For 6 crystals of space group P6_3mc we have calculated the lattice parameter a, maximum zone-centre phonon frequency without LO shift and band gap with r2SCAN+rVV10, using the unnamed code, and the results are collected in the following table.

| crystal | a (Å) | max. phonon at Γ, no LO shift (cm⁻¹) | band gap (eV) |
|---|---|---|---|
| ZrS2 | 3.677 | 351.8 | 1.29 |
| SnS2 | 3.661 | 361.6 | 1.56 |
| PtS2 | 3.538 | 346.3 | 1.08 |
| VS2 | 3.251 | 405.9 | 0.00 |
| WS2 | 3.217 | 386.7 | 0.00 |
| MoS2 | 3.207 | 407.8 | 0.00 |

The largest lattice parameter a in the table belongs to ZrS2 (3.677 Å), the smallest to MoS2 (3.207 Å). On the whole, the lattice parameter a is larger where the band gap is larger. This is a tendency, not a strict law. Exceptions exist, and SnS2 and ZrS2 provide one. Although SnS2 has the larger band gap of the two, 1.56 eV against 1.29 eV, its lattice parameter a of 3.661 Å is smaller than that of ZrS2, 3.677 Å.